**The minimum optical phonon frequency, volume per atom, Poisson's ratio and shear modulus of crystals of space group P-6m2 from calculation**

For 19 crystals of space group P-6m2, the minimum optical phonon frequency, volume per atom, Poisson's ratio and shear modulus listed in the table are results of calculations carried out with MACE at the MACE-MPA-0 level.

| crystal | min. optical phonon at Γ (cm⁻¹) | volume per atom (Å³) | Poisson's ratio | shear modulus (GPa) |
|---|---|---|---|---|
| LiScO2 | 233 | 11.773 | 0.33 | 43 |
| MnBC | 161 | 8.097 | 0.28 | 120 |
| TaCrC2 | 150 | 11.603 | 0.38 | 42 |
| Mo2AsP | 142 | 14.921 | 0.25 | 128 |
| Sc2AlGaO6 | 119 | 10.991 | 0.28 | 89 |
| HfNbNi6 | 98 | 12.671 | 0.31 | 88 |
| NiPtRh6 | 93 | 14.014 | 0.33 | 97 |
| TaNb4N5 | 82 | 10.911 | 0.31 | 175 |
| TaNb5N6 | 80 | 10.860 | 0.28 | 183 |
| TaAlCo6 | 76 | 11.858 | 0.35 | 65 |
| YAgO2 | 64 | 16.302 | 0.42 | 19 |
| Ru7Si4 | 56 | 14.088 | 0.41 | 51 |
| Mg14InSb | 50 | 22.928 | 0.33 | 15 |
| Mg3BiAs2P | 36 | 29.839 | 0.39 | 10 |
| HfTiWC | 35 | 15.005 | 0.36 | 58 |
| Y2Te2S | 33 | 34.837 | 0.34 | 16 |
| Zr3Mn3Sn2 | 24 | 19.533 | 0.38 | 17 |
| Al2GaInS6 | −177 | 20.952 | 0.39 | 19 |
| Ga2CO | −255 | 12.314 | 0.35 | 54 |

The shear modulus spans the range from 10 GPa for Mg3BiAs2P to 183 GPa for TaNb5N6. In most of these crystals a larger volume per atom is matched by a lower shear modulus, although this holds as a tendency rather than a rule. One pair that goes against it is Mo2AsP and TaCrC2. Although Mo2AsP has the larger volume per atom, 14.921 Å³ compared with 11.603 Å³, its shear modulus of 128 GPa is higher than the 42 GPa of TaCrC2. The comparison of NiPtRh6 with LiScO2 also breaks the pattern: with 14.014 Å³ against 11.773 Å³, NiPtRh6 has the larger volume per atom of the two, while its shear modulus (97 GPa) is higher than that of LiScO2 (43 GPa). Where the table reports a negative phonon frequency, this should be read as an imaginary frequency, which in turn shows that the crystal is not stable in the form considered.